This table brings together 7 crystals that contain aluminium and reports their mean nearest-neighbour distance and formation energy, which we compute with PET-OMAD-S in UPET. We derive the mean atomic mass from the formula rather than from the calculations.

| crystal | mean nearest-neighbour distance (Å) | mean atomic mass (u) | formation energy (eV/atom) |
|---|---|---|---|
| AlIn3As4 (Cc) | 2.54 | 84 | -0.2465 |
| AlGa2In3As6 (P31m) | 2.50 | 80 | -0.2452 |
| BaAl2Ga2 (Fmmm) | 2.81 | 66 | -0.3362 |
| Al2Se3 (P6_1) | 2.39 | 58 | -0.8073 |
| AlB5Sb3N3 (Pm) | 1.77 | 41 | 0.1599 |
| Al2AsP (Cc) | 2.39 | 40 | -0.4972 |
| Al6In (C2/m) | 2.85 | 40 | 0.0762 |

The mean nearest-neighbour distance ranges from 1.77 Å for AlB5Sb3N3 to 2.85 Å for Al6In. The mean atomic mass varies from crystal to crystal without any evident link to the mean nearest-neighbour distance. BaAl2Ga2 and Al6In have nearly the same mean nearest-neighbour distance, 2.81 Å and 2.85 Å, but their mean atomic mass differs clearly: 66 u against 40 u.